## Calculated mean nearest-neighbour distance, band gap and ionisation energy for films with (100) faces that contain oxygen

The table below lists the mean nearest-neighbour distance, band gap and ionisation energy of 12 films with (100) faces that contain oxygen, calculated with PBEsol in Quantum ESPRESSO 7.5.

| crystal | crystal structure | film | mean nearest-neighbour distance (Å) | band gap (eV) | ionisation energy (eV) |
|---|---|---|---|---|---|
| CsCuO(100) | Cmcm | 11.8 Å | 2.182 | 0.82 | 2.251 |
| Ca2SnO4(100) | Pbam | 8.6 Å | 2.125 | 1.76 | 5.645 |
| In2O3(100) | Pbcn | 15.9 Å | 2.113 | 0.96 | 5.888 |
| ZnCdO2(100) | Pmn2_1 | 6.8 Å | 1.963 | 0.91 | 5.899 |
| HfTiO4(100) | C2/m | 10.0 Å | 1.963 | 2.03 | 6.038 |
| TiO2(100) | – | 12 Å, O at the surface | 1.843 | 1.72 | 6.079 |
| Sc2O3(100) | C2/m | 11.3 Å | 2.036 | 3.72 | 6.530 |
| ZrSi3O8(100) | Cmmm | 9.1 Å | 1.772 | 1.98 | 6.849 |
| ZrO2(100) | Pca2_1 | 5.3 Å | 2.004 | 3.75 | 7.365 |
| ZrTiO4(100) | Pmn2_1 | 7.8 Å | 1.851 | 3.87 | 7.373 |
| TiGeO4(100) | Cmmm | 12.8 Å | 1.852 | 1.59 | 7.601 |
| SiO2(100) | P4_12_12 | 5.0 Å | 1.631 | 5.76 | 8.578 |

Ordering the crystals by band gap shows that the ionisation energy mostly follows. Those with a larger band gap usually have a higher ionisation energy. Against this tendency, HfTiO4(100) has a larger band gap than TiGeO4(100) (2.03 eV and 1.59 eV) but a lower ionisation energy (6.038 eV and 7.601 eV). Another case of this kind concerns Ca2SnO4(100) and ZnCdO2(100). The band gap of Ca2SnO4(100), at 1.76 eV, is larger than the 0.91 eV found for ZnCdO2(100). Nevertheless, its ionisation energy is lower, with 5.645 eV compared with 5.899 eV. The largest band gap in the table belongs to SiO2(100) (5.76 eV), whereas the smallest band gap is found for CsCuO(100) (0.82 eV).